Calculated density and mean nearest-neighbour distance of crystals that contain tellurium

Here 10 crystals that contain tellurium are set out with their density and mean nearest-neighbour distance. None of these figures is measured: each was computed with PBEsol in Quantum ESPRESSO 7.5.

```
crystal         structure  density (g/cm³)  mean nearest-neighbour distance (Å)
MnCdTe2             P-3m1              7.0                               2.8934
Hg2TeSe            Pmc2_1              7.9                               2.7049
Pb3Te2Se            P-6m2              8.3                               3.1531
Bi4Te3Se3              C2              7.9                               2.8577
Cd4TeSeS2             R3m              5.4                               2.5764
Na3TeF              Pm-3m              3.5                               2.5304
ZnBe3Cd2Te3Se3       P31m              5.4                               2.3639
MnCoTe2             P-3m1              8.2                               2.6378
Mg3CdTe2S2           Cmm2              3.8                               2.5635
Ge2SnTe3             Immm              6.5                               2.9621
```

The largest mean nearest-neighbour distance in the table belongs to Pb3Te2Se, at 3.1531 Å, and the smallest to ZnBe3Cd2Te3Se3, at 2.3639 Å. Crystals with a higher density tend, on the whole, to have a larger mean nearest-neighbour distance as well. This does not hold for every pair. Although the density of MnCoTe2 (8.2 g/cm³) is higher than that of Ge2SnTe3 (6.5 g/cm³), the mean nearest-neighbour distance of MnCoTe2 is smaller: 2.6378 Å against 2.9621 Å.